# Computed values of defect formation energy and maximum shift of a host atom for point defects in crystals that contain gallium

For 12 point defects in crystals that contain gallium, the defect formation energy and maximum shift of a host atom were obtained from PBEsol calculations carried out with VASP, and the results are collected in the following table.

| crystal | crystal structure | defect | defect formation energy (eV) | max. shift of a host atom (Å) |
|---|---|---|---|---|
| LaGa2 | P6/mmm | N interstitial, cell of 25 atoms | -1.0 | 0.25 |
| Al2Ga3P5 | R3m | Al-on-Ga antisite (site 1 of 3), cell of 30 atoms | -0.3 | 0.01 |
| AlGaInAs3 | P3m1 | Al-on-Ga antisite, cell of 24 atoms | -0.3 | 0.01 |
| Ga2In2As3P | Fmm2 | As-on-P antisite, −1% biaxial strain in the (010) plane, cell of 32 atoms | 0.1 | 0.07 |
| ScGaO3 | R3c | Li interstitial, cell of 41 atoms | 1.2 | 0.37 |
| Ta4GaSe8 | F-43m | Ta interstitial, cell of 27 atoms | 2.1 | 0.39 |
| Sc2GaN3 | P-3m1 | N vacancy (next to 3 Ga and 3 Sc), −0.5% biaxial strain in the (0001) plane, cell of 23 atoms | 2.7 | 0.05 |
| Al2Ga2AsP3 | Pm | As vacancy (next to 4 Ga), cell of 31 atoms | 3.0 | 0.37 |
| Al5Ga3As8 | Cm | As vacancy (site 6 of 6), cell of 31 atoms | 3.7 | 0.49 |
| Al3GaAsP3 | Cm | Al vacancy (next to 2 As and 2 P), −1% biaxial strain in the (001) plane, cell of 31 atoms | 4.2 | 0.45 |
| GaInN2 | P3m1 | Ga interstitial, cell of 49 atoms | 4.6 | 1.30 |
| MgGa2O4 | R3m | O vacancy (site 2 of 4), cell of 27 atoms | 5.4 | 0.53 |

As a rule, those crystals whose maximum shift of a host atom is larger also have a defect formation energy that is higher. Not every pair follows the trend. The N interstitial in LaGa2, whose maximum shift of a host atom is larger than that of the N vacancy in Sc2GaN3 (0.25 Å versus 0.05 Å), has a defect formation energy of -1.0 eV, which is lower than the 2.7 eV found for the N vacancy in Sc2GaN3. The energies listed refer to neutral defects and to exchange of atoms with the pure elements.